Using HSE06 in VASP, minimum direct gaps were calculated for 7 crystals of space group R-3m that contain fluorine, and the table gives the results. The crystal structures were relaxed beforehand with another method, PBEsol. Mean atomic masses are taken from the formula and are not results of the calculations.

```
crystal,minimum direct gap (eV),mean atomic mass (u)
KLuF4,9.29,48
YOF,6.74,41
BaCdF4,6.50,54
BaPbF6,5.03,57
AgHF2,3.55,37
LaOF,6.02,58
BaHgF4,4.40,69
```

Across the table, the minimum direct gap and the mean atomic mass vary without a clear connection. Looking at the minimum direct gap alone, the range runs from 3.55 eV for AgHF2 to 9.29 eV for KLuF4.